### Point defects in crystals that contain cobalt, density of states near the Fermi level and distance to the site's neighbours

Calculated values of the density of states near the Fermi level and distance to the site's neighbours follow for 9 point defects in crystals that contain cobalt. The method is r2SCAN, and the program is VASP.

| crystal | crystal structure | defect | DOS within 0.4 eV of the Fermi level (states/eV per atom) | mean distance to neighbours (Å) |
|---|---|---|---|---|
| CoSn2 | I4/mcm | 25% Sb | 0.5 | 3.1475 |
| Co2NiS4 | spinel | Pd-doped, cell of 28 atoms | 0.5 | 2.2891 |
| NbCo2 | cubic Laves | Mo-doped, cell of 24 atoms | 1.5 | 2.7694 |
| Al3CoCuIr | P4mm | Cd-doped, cell of 24 atoms | 0.2 | 2.7173 |
| Al10CoMo | R-3 | 10% Zn | 0.3 | 2.7234 |
| Al7Co | P2/m | 3.57% Ge | 0.4 | 2.8343 |
| Hf3Co2Si3 | Cmcm | 16.7% Ti | 0.7 | 2.9960 |
| Al6CoNi | P-6m2 | Fe-doped, cell of 32 atoms | 0.3 | 2.5607 |
| BeCo | CsCl type | As-doped, cell of 32 atoms | 0.8 | 2.2863 |

In the table, Mo-doped NbCo2 has the highest density of states near the Fermi level, at 1.5 states/eV per atom, and Cd-doped Al3CoCuIr has the lowest density of states near the Fermi level, at 0.2 states/eV per atom. For these crystals, the density of states near the Fermi level gives no clear indication of the distance to the site's neighbours. Of the crystals in the table, 4 contain aluminium. Their mean density of states near the Fermi level is 0.3 states/eV per atom, against 0.8 states/eV per atom for the remaining ones.